I calculated the maximum gap near the Fermi level, substitution energy and maximum atomic spin moment of 16 point defects in crystals that contain zinc with PBEsol, using the unnamed code, and the values are collected below.

<table>
<tr><th>crystal</th><th>crystal structure</th><th>defect</th><th>max. gap near the Fermi level (eV)</th><th>substitution energy (eV)</th><th>max. spin moment of an atom (μB)</th></tr>
<tr><td>ZnWO4</td><td>P2/c</td><td>N-doped, cell of 24 atoms</td><td>2.16</td><td>4.85</td><td>0.45</td></tr>
<tr><td>ZnTe</td><td>zinc blende</td><td>Re-doped, cell of 32 atoms</td><td>0.61</td><td>4.69</td><td>0.49</td></tr>
<tr><td>Zn4SiSnO8</td><td>F-43m</td><td>N-doped, cell of 56 atoms</td><td>0.87</td><td>4.47</td><td>0.32</td></tr>
<tr><td>ZnO</td><td>wurtzite</td><td>Pd-doped, cell of 36 atoms</td><td>0.23</td><td>4.46</td><td>1.09</td></tr>
<tr><td>InGaZnO4</td><td>R3m</td><td>Na-doped, cell of 49 atoms</td><td>1.47</td><td>3.89</td><td>0.15</td></tr>
<tr><td>TiZnO3</td><td>R-3</td><td>Ag-doped, cell of 40 atoms</td><td>2.14</td><td>3.71</td><td>0.41</td></tr>
<tr><td>CaZnC2O6</td><td>R-3</td><td>Ga-doped, cell of 40 atoms</td><td>3.63</td><td>2.83</td><td>0.13</td></tr>
<tr><td>MgZnSn2O6</td><td>R3</td><td>Cu-doped, cell of 40 atoms</td><td>0.69</td><td>2.50</td><td>0.63</td></tr>
<tr><td>Zn2PHO5</td><td>P-1</td><td>Cu-doped, cell of 36 atoms</td><td>1.96</td><td>2.29</td><td>0.63</td></tr>
<tr><td>ZnS</td><td>zinc blende</td><td>Ni-doped, cell of 32 atoms</td><td>1.32</td><td>1.91</td><td>1.17</td></tr>
<tr><td>ZnCN2</td><td>I-42d</td><td>Ga-doped, cell of 48 atoms</td><td>2.27</td><td>1.60</td><td>0.18</td></tr>
<tr><td>ZnI2</td><td>–</td><td>Se-doped, sheet, cell of 36 atoms</td><td>2.04</td><td>1.45</td><td>0.35</td></tr>
<tr><td>ZnGa2S4</td><td>I-4</td><td>Cl-doped, cell of 35 atoms</td><td>1.79</td><td>1.27</td><td>0.18</td></tr>
<tr><td>ZnSnP2</td><td>I-42d</td><td>Cr-doped, cell of 32 atoms</td><td>0.32</td><td>1.12</td><td>1.94</td></tr>
<tr><td>ZnSiN2</td><td>I-42d</td><td>Li-doped, cell of 32 atoms</td><td>3.24</td><td>0.99</td><td>0.11</td></tr>
<tr><td>MgZn3O4</td><td>Cm</td><td>Mn-doped, −2.4% biaxial strain in the (11-20) plane, cell of 32 atoms</td><td>0.34</td><td>0.60</td><td>3.75</td></tr>
</table>

Crystals with a larger maximum atomic spin moment mostly have a smaller maximum gap near the Fermi level. This does not hold for N-doped ZnWO4 and Na-doped InGaZnO4. With 0.45 μB against 0.15 μB, N-doped ZnWO4 has the larger maximum atomic spin moment, yet its maximum gap near the Fermi level is larger: 2.16 eV against 1.47 eV. The maximum atomic spin moment ranges from 0.11 μB for Li-doped ZnSiN2 to 3.75 μB for Mn-doped MgZn3O4.

The defects are neutral, and their energies refer to atoms exchanged with the pure elements.